## Calculated Debye temperature, formation energy and Poisson's ratio for crystals of three elements

For 9 crystals of three elements, the table gives the Debye temperature, formation energy and Poisson's ratio as calculated with MACE-MPA-0. The calculations were run in MACE 0.3.16.

```
crystal            elastic Debye temperature (K)  formation energy (eV/atom)  Poisson's ratio
MgCuO2 (P3m1)                                384                       -1.66            0.393
CuRh2Te4 (spinel)                            197                       -0.37            0.373
LiGaC (P6_3/mmc)                             339                        0.23            0.372
ZrGeO4 (P4/nbm)                              528                       -2.64            0.354
TlBO3 (R-3c)                                 343                       -1.71            0.332
NiPt3Si4 (Pm)                                350                       -0.64            0.325
ScFePd (Imma)                                312                       -0.40            0.320
ZrHf7N8 (P-6m2)                              495                       -1.77            0.264
TiWSi4 (Cmmm)                                628                       -0.42            0.220
```

Of all the crystals here, LiGaC has the highest formation energy (0.23 eV/atom), while ZrGeO4 has the lowest (-2.64 eV/atom). On the whole, the formation energy tends to be lower where the Debye temperature is higher. Compare TiWSi4 and TlBO3: the Debye temperature is higher for TiWSi4 (628 K, against 343 K), but the formation energy is higher (-0.42 eV/atom, against -1.71 eV/atom). The 3 crystals that contain oxygen have a mean formation energy of -2.00 eV/atom, the others one of -0.56 eV/atom.